## Poisson's ratio and maximum zone-centre phonon frequency without LO shift in crystals of space group C2/m

For 11 crystals of space group C2/m, the table gives the Poisson's ratio and maximum zone-centre phonon frequency without LO shift as calculated with SevenNet-0+D3(BJ) in SevenNet.

| crystal | Poisson's ratio | max. phonon at Γ, no LO shift (cm⁻¹) |
|---|---|---|
| HfSiGe2O8 | 0.27 | 811.7 |
| Sr2ScTaO6 | 0.36 | 809.7 |
| BaZr2O5 | 0.31 | 771.5 |
| ScAlO3 | 0.30 | 758.2 |
| Ca2HfSnO6 | 0.29 | 756.3 |
| ScGaO3 | 0.32 | 704.1 |
| LiLa4GaO8 | 0.27 | 639.7 |
| ScInO3 | 0.38 | 637.5 |
| Hf2SnS6 | 0.27 | 328.1 |
| Sn3Se2S4 | 0.26 | 277.1 |
| Rb2K3Cl5 | 0.30 | 150.8 |

Of all entries, HfSiGe2O8 shows the highest maximum zone-centre phonon frequency without LO shift (811.7 cm⁻¹), while Rb2K3Cl5 shows the lowest maximum zone-centre phonon frequency without LO shift (150.8 cm⁻¹). Knowing the maximum zone-centre phonon frequency without LO shift of a crystal in this table tells us little about its Poisson's ratio. In the series ScAlO3 758.2 cm⁻¹, ScGaO3 704.1 cm⁻¹, ScInO3 637.5 cm⁻¹, one element moves down a group, and the maximum zone-centre phonon frequency without LO shift falls at each step. With a maximum zone-centre phonon frequency without LO shift of 639.7 cm⁻¹ for LiLa4GaO8 and 637.5 cm⁻¹ for ScInO3, the two are close. Their Poisson's ratio is not: 0.27 and 0.38. The mean maximum zone-centre phonon frequency without LO shift comes to 736.1 cm⁻¹ for the 8 crystals that contain oxygen, against 252.0 cm⁻¹ for the rest. Keep in mind that calculations like these do not reveal whether the crystals can all be made. Some of them exist only on paper.